Take 7 crystals of three elements. Their shear modulus and band gap, as listed below, were obtained from PBEsol calculations in VASP 6.6.1.

| crystal | structure | shear modulus (GPa) | band gap (eV) |
|---|---|---|---|
| Cs2PtH6 | Fm-3m | 6 | 3.772 |
| CsBiTe2 | R-3m | 15 | 1.016 |
| K4HgAs2 | R-3m | 8 | 0.736 |
| KMgAs | P6_3mc | 9 | 0.329 |
| Cd3Se2S | P-3m1 | 32 | 0.000 |
| ZrHf3N4 | P-6m2 | 178 | 0.000 |
| CoNiSi | half-Heusler | 16 | 0.000 |

Put the shear modulus next to the band gap. Where the shear modulus is higher, the band gap is mostly smaller. Not every pair follows this. For CsBiTe2, the shear modulus is 15 GPa, above the 8 GPa of K4HgAs2. But the band gap of CsBiTe2 is 1.016 eV, which is larger than the 0.736 eV of K4HgAs2. In the table, ZrHf3N4 has the highest shear modulus. That value is 178 GPa. At the other end sits Cs2PtH6, with 6 GPa.